# Formation energy and volume per atom of crystals that contain copper

The table below collects the formation energy and volume per atom for 10 crystals that contain copper, computed with r2SCAN+SOC in the unnamed code. The mean atomic mass column isn't a calculated result, since it simply follows from the formula.

| crystal | formation energy (eV/atom) | mean atomic mass (u) | volume per atom (Å³) |
|---|---|---|---|
| AlCu2Sn3 (Fmm2) | 0.15 | 85 | 19.128 |
| CuAg2Sn3 (R-3c) | 0.10 | 106 | 21.624 |
| Cu3As (Cu3Au type) | 0.04 | 66 | 12.728 |
| InCu5 (R32) | 0.03 | 72 | 13.031 |
| AlCu5 (P-62m) | -0.14 | 57 | 11.844 |
| CuAuPdSn2 (P3m1) | -0.16 | 121 | 18.785 |
| La2CuAg (P4/mmm) | -0.19 | 112 | 25.894 |
| In2CuBiSe2 (I-4m2) | -0.32 | 110 | 28.918 |
| In2CuSbSe2 (I-4m2) | -0.40 | 95 | 27.943 |
| HfZnCu2Se4 (I-42m) | -0.74 | 86 | 22.915 |

As a rough rule in this table, a larger volume per atom goes along with a higher mean atomic mass, with some exceptions. One exception is In2CuSbSe2 against CuAuPdSn2: In2CuSbSe2 has the larger volume per atom (27.943 Å³ against 18.785 Å³), yet its mean atomic mass is lower, 95 u against 121 u. The 3 crystals that contain selenium have a mean volume per atom of 26.592 Å³, and the rest a mean of 17.576 Å³.